### Mean nearest-neighbour distance and ionisation energy in sheets that contain molybdenum

The table below lists the mean nearest-neighbour distance and ionisation energy of 6 sheets that contain molybdenum, all calculated with optB86b-vdW in VASP 6.6.1.

```
crystal  mean nearest-neighbour distance (Å)  ionisation energy (eV)
WMoTe4                                2.7288                    4.95
WMoSe4                                2.5373                    5.38
MoSe2                                 2.5353                    5.49
MoSeS                                 2.4478                    5.74
WMoS4                                 2.4087                    5.98
MoS2                                  2.4060                    6.09
```

The order of the crystals by mean nearest-neighbour distance is the exact opposite of their order by ionisation energy. The largest mean nearest-neighbour distance in the table belongs to WMoTe4 (2.7288 Å), while MoS2 has the smallest (2.4060 Å).